Calculations with PBEsol, carried out in the unnamed code, provide the formation energy and c-axis phonon-limited resistivity at 300 K of the 13 crystals that contain niobium listed in the table below.

| crystal | structure | formation energy (eV/atom) | c-axis phonon-limited resistivity at 300 K (μΩ cm) |
|---|---|---|---|
| NbMo2 | CdI2 type | -0.0873 | 4.2 |
| NbAlPC | P3m1 | -0.0936 | 16.6 |
| Nb2Mo3 | R-3m | -0.1130 | 5.4 |
| Nb2Mo3 | I4/mmm | -0.1248 | 5.6 |
| Nb2Pd | P4/nmm | -0.2295 | 30.8 |
| NbAlWC | P-6m2 | -0.3279 | 47.4 |
| NbRuGe | P-6m2 | -0.4342 | 18.2 |
| Nb2AlC | R-3m | -0.4862 | 31.6 |
| TaNb2MoC2 | P3m1 | -0.4988 | 21.8 |
| Nb2GaC | R3m | -0.6134 | 65.2 |
| Nb3B2 | P4/mbm | -0.7017 | 6.3 |
| TiNb2AlC2 | P6_3/mmc | -0.7350 | 58.8 |
| Nb5C2N3 | P-6m2 | -0.9177 | 118.3 |

The highest formation energy in the table belongs to NbMo2, at -0.0873 eV/atom, while the lowest is that of Nb5C2N3, at -0.9177 eV/atom. The formation energy and the c-axis phonon-limited resistivity at 300 K tend to move in opposite directions: crystals with a higher formation energy mostly show a lower c-axis phonon-limited resistivity at 300 K. NbAlWC departs from this tendency: its formation energy is higher than that of Nb3B2 (-0.3279 eV/atom against -0.7017 eV/atom), yet its c-axis phonon-limited resistivity at 300 K is higher (47.4 μΩ cm against 6.3 μΩ cm). Averaged over the 4 crystals that contain molybdenum, the formation energy is -0.2060 eV/atom. For the others, the mean is -0.5044 eV/atom.